**Ionisation energy, electron affinity and minimum direct gap for a set of films that contain sulfur**

For 19 films that contain sulfur, the ionisation energy, electron affinity and minimum direct gap were calculated with PBE, using SIESTA, and the results are collected in the following table. Relaxation of the crystal structures was carried out in advance with PBEsol.

```
crystal            crystal structure    film  ionisation energy (eV)  electron affinity (eV)  minimum direct gap (eV)
BaCSNCl(010)                  P2_1/m   4.6 Å                   6.410                     2.1                     4.33
MgZn2CdS4(11-20)                P3m1   3.9 Å                   6.407                     3.1                     3.27
ZnS(11-20)                    P6_3mc   9.5 Å                   6.175                     3.2                     3.01
Mg2Zn2CdS5(11-20)                R3m   5.9 Å                   6.005                     3.1                     2.88
Zn3CdHgS5(11-20)                 R3m   3.9 Å                   6.028                     3.3                     2.71
Zn5TeSe2S2(11-20)                R3m   6.0 Å                   5.516                     3.1                     2.50
KNa2SbS4(001)                  I-42m   7.8 Å                   5.976                     3.5                     2.44
Na4SnS4(001)                 P-42_1c  13.9 Å                   5.635                     3.5                     2.17
Zn2CdHgS4(010)                    Cm   7.9 Å                   5.856                     3.7                     2.13
Zn2TeS(11-20)                    R3m   6.1 Å                   5.481                     3.6                     2.07
Be3HgSe2S2(11-20)                R3m   7.3 Å                   5.535                     3.6                     1.95
Zn3Hg2SeS4(11-20)                R3m   7.9 Å                   5.964                     4.0                     1.94
ZnCd2S3(100)                      C2  18.0 Å                   6.020                     4.1                     1.89
Ga2S3(010)                        Cc  12.8 Å                   5.680                     3.8                     1.83
MgCd3Te2S2(11-20)                R3m   8.7 Å                   5.566                     3.8                     1.76
Si2P2S(010)                   Cmc2_1   9.4 Å                   5.410                     4.2                     1.33
GaInS3(11-20)                    R3c   6.4 Å                   6.048                     4.9                     1.15
BaZrS3(001)                     Pnma  13.9 Å                   5.600                     4.7                     0.94
LiNbS2(10-10)               P6_3/mmc   5.8 Å                   4.558                     4.3                     0.36
```

The electron affinity ranges from 2.1 eV for BaCSNCl(010) to 4.9 eV for GaInS3(11-20). In general, the minimum direct gap decreases as the electron affinity increases, although the correspondence is not strict. ZnS(11-20) departs from this tendency. Its electron affinity is larger than that of Zn5TeSe2S2(11-20) (3.2 eV against 3.1 eV), yet its minimum direct gap is larger (3.01 eV against 2.50 eV).